Density and volume per atom for a set of crystals that contain silver

For 15 crystals that contain silver I calculated the density and volume per atom with LDA, running the calculations in VASP 6.6.1. The table lists the results. Note on the mean atomic mass: it is derived from the formula, not from the calculations.

\begin{tabular}{lrrrr}
\hline
crystal & structure & density (g/cm³) & mean atomic mass (u) & volume per atom (Å³) \\
\hline
ZnIn2AgPt4 & P4/mmm & 15.662 & 148 & 15.68 \\
Ag2AuSn & Heusler & 12.327 & 133 & 17.90 \\
Zr3Ag3Sn2 & P4mm & 8.973 & 104 & 19.31 \\
Cu4AgAuSn4 & Pm & 9.714 & 103 & 17.67 \\
Ag3Ru7 & P-6m2 & 12.307 & 103 & 13.91 \\
AgMo3 & Pm-3n & 10.787 & 99 & 15.23 \\
Ag2Se & Cmcm & 7.852 & 98 & 20.77 \\
ZnAg2SiSe4 & I-4 & 5.688 & 78 & 22.81 \\
Ni2Cu11Ag3 & P3m1 & 9.912 & 71 & 11.94 \\
Ag2BiSbO6 & R3 & 7.963 & 64 & 13.40 \\
Li2AgSb & Heusler & 6.260 & 61 & 16.15 \\
ZnAg2SnO4 & P-3m1 & 7.169 & 58 & 13.43 \\
Sr2AgSbO6 & I4/m & 6.427 & 50 & 12.94 \\
Al4Ni3Ag & Im-3m & 6.545 & 49 & 12.43 \\
LiNb2AgO6 & R3 & 5.836 & 40 & 11.29 \\
\hline
\end{tabular}

Of all the crystals here, ZnAg2SiSe4 has the largest volume per atom (22.81 Å³) and LiNb2AgO6 the smallest volume per atom (11.29 Å³). As a rule, the volume per atom is larger where the mean atomic mass is higher, though not in every case. This does not hold for ZnIn2AgPt4 and ZnAg2SiSe4: ZnIn2AgPt4 has the higher mean atomic mass of the two, 148 u against 78 u, and still the smaller volume per atom, 15.68 Å³ against 22.81 Å³. The mean volume per atom comes to 12.77 Å³ over the 4 crystals that contain oxygen, and to 16.71 Å³ over all others. With mean atomic mass values of 104 u and 103 u, Zr3Ag3Sn2 and Ag3Ru7 are almost alike in this respect. Their volume per atom values, 19.31 Å³ and 13.91 Å³, are not.

The densities here are likely slightly too high, because LDA usually gives slightly smaller volumes than those measured.